The mean nearest-neighbour distance and ionisation energy of films with (10-10) faces

Here I collect 19 films with (10-10) faces and give their mean nearest-neighbour distance and ionisation energy, each calculated with PBE using VASP 6.6.1.

\begin{tabular}{lrrrr}
\hline
crystal & crystal structure & film & mean nearest-neighbour distance (Å) & ionisation energy (eV) \\
\hline
Na3Sb(10-10) & P6\_3/mmc & 4.6 Å & 2.8692 & 2.78 \\
InSb(10-10) & wurtzite & 12.1 Å & 2.8444 & 4.55 \\
CdTe(10-10) & P3\_221 & 5.3 Å & 2.8408 & 5.15 \\
HgTe(10-10) & P3\_121 & 13.7 Å & 2.7525 & 4.79 \\
Cd3Te2Se(10-10) & – & 12 Å, Se at the surface & 2.7378 & 5.53 \\
MgTe(10-10) & P6\_422 & 6.5 Å & 2.7253 & 5.33 \\
In2SbAs(10-10) & – & 8 Å, Sb at the surface & 2.7080 & 4.25 \\
InAs(10-10) & wurtzite & 7.6 Å & 2.6345 & 4.93 \\
CdPbSeS(10-10) & P6\_3mc & 3.6 Å & 2.6322 & 5.11 \\
ZnTe(10-10) & – & 11 Å, Te at the surface & 2.6241 & 5.21 \\
Li3Sc2AlAs3I3(10-10) & P31m & 6.0 Å & 2.6167 & 4.96 \\
ZnSe(10-10) & wurtzite & 10.5 Å & 2.4287 & 5.69 \\
Li4ICl3(10-10) & – & 14 Å, I at the surface & 2.4100 & 5.69 \\
Y2Sc4Al3N9(10-10) & – & 8 Å, Y at the surface & 2.0454 & 3.08 \\
HfTa2O6(10-10) & P-3m1 & 6.3 Å & 1.9944 & 4.77 \\
MgZn5O6(10-10) & P31m & 14.8 Å & 1.9655 & 6.21 \\
ScAl4N5(10-10) & – & 14 Å, Sc at the surface & 1.9065 & 3.58 \\
TiSiC2(10-10) & P6\_3mc & 11.1 Å & 1.8889 & 3.21 \\
AlGa5N6(10-10) & P31m & 4.8 Å & 1.8758 & 5.54 \\
\hline
\end{tabular}

There is no clear tendency linking the ionisation energies and the mean nearest-neighbour distances of these crystals. HgTe(10-10) and HfTa2O6(10-10) have nearly the same ionisation energy, 4.79 eV and 4.77 eV, but clearly different mean nearest-neighbour distances: 2.7525 Å and 1.9944 Å. The largest mean nearest-neighbour distance in the table belongs to Na3Sb(10-10), at 2.8692 Å, and the smallest to AlGa5N6(10-10), at 1.8758 Å.